**Films with (110) faces and their ionisation energy, surface energy, electron affinity and band gap**

The table below lists the ionisation energy, surface energy, electron affinity and band gap of 8 films with (110) faces. All values were calculated with PBE+D4 in CP2K.

| crystal | crystal structure | film | ionisation energy (eV) | surface energy (J/m²) | electron affinity (eV) | band gap (eV) |
|---|---|---|---|---|---|---|
| SrCaSbI(110) | P4/mmm | 6.6 Å | 3.945 | 0.36 | 3.047 | 0.898 |
| GaP(110) | zinc blende | 5.8 Å | 5.330 | 1.14 | 4.913 | 0.417 |
| RbH(110) | rock salt | 16.8 Å | 3.114 | 0.33 | 0.753 | 2.361 |
| CaSO4(110) | F-43m | 12.0 Å | 7.259 | 0.16 | 2.635 | 4.624 |
| LiH(110) | rock salt | 4.2 Å | 4.010 | 0.96 | 1.221 | 2.788 |
| CdSe(110) | zinc blende | 10.9 Å | 5.698 | 0.45 | 4.434 | 1.264 |
| KCl(110) | CsCl type | 16.3 Å | 5.446 | 0.27 | 1.163 | 4.283 |
| SrH2(110) | fluorite | 10.4 Å | 3.151 | 0.63 | 1.773 | 1.379 |

Crystals with a larger band gap tend to have a smaller electron affinity. The tendency does not hold for CaSO4(110) and RbH(110). Of the two, CaSO4(110) has the larger band gap, at 4.624 eV compared with 2.361 eV. Its electron affinity, however, is larger: 2.635 eV compared with 0.753 eV. The electron affinity ranges from 0.753 eV for RbH(110) to 4.913 eV for GaP(110). The mean electron affinity is 1.249 eV for the 3 crystals that contain hydrogen. It is 3.238 eV for all other crystals in the table.